For 6 crystals that contain silicon we calculated the mean nearest-neighbour distance and Drude plasma energy with r2SCAN in the unnamed code, and the table collects those values.

```
crystal             mean nearest-neighbour distance (Å)  Drude plasma energy (eV)
Zr3Si (Cu3Au type)                                3.043                     4.632
ScSi (Cmcm)                                       2.599                     4.006
YIr2Si2 (I4/mmm)                                  2.539                     4.448
Nb2Si (CdI2 type)                                 2.532                     5.141
Ru3WSi2 (P4/mmm)                                  2.519                     5.773
LuRu2Si2 (I4/mmm)                                 2.510                     4.695
```

If you sort by Drude plasma energy, the mean nearest-neighbour distance mostly goes down, so a higher Drude plasma energy tends to come with a smaller mean nearest-neighbour distance. Not every crystal fits, though. Zr3Si has a Drude plasma energy of 4.632 eV against 4.006 eV for ScSi, but its mean nearest-neighbour distance, at 3.043 Å, is larger than the 2.599 Å of ScSi. For mean nearest-neighbour distance, the two ends are Zr3Si at 3.043 Å and LuRu2Si2 at 2.510 Å.